Record of maximum atomic spin moments for crystals of two elements

Below: maximum atomic spin moments for 9 crystals of two elements, as calculated with PW91 in VASP 6.6.1. The calculations started from structures already relaxed with PBE. The mean atomic mass in the table was not calculated in these runs. It follows from the formula.

```json
[
  {"crystal": "VO2", "structure": "C2/m", "max. spin moment of an atom (μB)": 1.15, "mean atomic mass (u)": 27.65},
  {"crystal": "FeB", "structure": "Pnma", "max. spin moment of an atom (μB)": 1.19, "mean atomic mass (u)": 33.33},
  {"crystal": "Mn2N", "structure": "Pbcn", "max. spin moment of an atom (μB)": 1.94, "mean atomic mass (u)": 41.29},
  {"crystal": "CoCu", "structure": "P-3m1", "max. spin moment of an atom (μB)": 1.61, "mean atomic mass (u)": 61.24},
  {"crystal": "Co11Ru", "structure": "Pmm2", "max. spin moment of an atom (μB)": 1.62, "mean atomic mass (u)": 62.44},
  {"crystal": "CoRh", "structure": "P-3m1", "max. spin moment of an atom (μB)": 1.73, "mean atomic mass (u)": 80.92},
  {"crystal": "CoPd", "structure": "P-3m1", "max. spin moment of an atom (μB)": 1.84, "mean atomic mass (u)": 82.68},
  {"crystal": "CrSn2", "structure": "P6_422", "max. spin moment of an atom (μB)": 3.11, "mean atomic mass (u)": 96.47},
  {"crystal": "CrAu4", "structure": "I4/m", "max. spin moment of an atom (μB)": 3.57, "mean atomic mass (u)": 167.98}
]
```

In most cases, a crystal with a higher mean atomic mass also showed a larger maximum atomic spin moment. Co11Ru and Mn2N were one exception. Although Co11Ru had the higher mean atomic mass (62.44 u, against 41.29 u for Mn2N), its maximum atomic spin moment of 1.62 μB was smaller than the 1.94 μB of Mn2N. Of the crystals in the table, CrAu4 had the largest maximum atomic spin moment (3.57 μB) and VO2 the smallest maximum atomic spin moment (1.15 μB).